### Data set: band gap and effective electron mass of crystals of four elements

Each row of the table corresponds to one of 16 crystals of four elements and gives its band gap and effective electron mass. The values were calculated with PBE+D3(BJ) using VASP. Structural relaxation was done in a separate, earlier step with PBE, and the values here were computed on the resulting structures.

```
crystal	structure	band gap (eV)	electron mass (mₑ)
SiGe3Pb4C8	I-4m2	0.5	0.07
Cs2Au2I3Br3	Fmm2	0.6	0.21
Si3GePb4C8	I-4m2	0.8	0.14
NaBiSeS	Pmn2_1	0.9	0.32
Zn3TeSeS	Cm	1.0	0.10
In4SiGe3O14	R-3m	1.1	0.19
MgZnIn4O8	F-43m	1.5	0.20
K4GeCS6	P-62m	1.6	1.14
RbLuSO	R3m	2.1	0.37
Cs2GaAgCl6	P-3m1	2.3	0.73
AlGa2InO6	R3	2.4	0.23
Zn4Si3GeN8	P1	2.6	0.29
Al2GaInO6	R3	2.9	0.30
LaLuAl2O6	I-42m	3.9	0.74
NaLi5CdCl8	Immm	4.2	0.50
BaSr3Cl4F4	I4mm	5.8	0.60
```

- As a rule, though not without exceptions, the crystals whose band gap is larger are also those whose effective electron mass is larger.
- An example that runs the other way is Al2GaInO6, whose band gap of 2.9 eV is larger than the 1.6 eV of K4GeCS6, while its effective electron mass, 0.30 mₑ, is smaller than the 1.14 mₑ found for K4GeCS6.
- The band gap is largest for BaSr3Cl4F4, with 5.8 eV, and smallest for SiGe3Pb4C8, with 0.5 eV.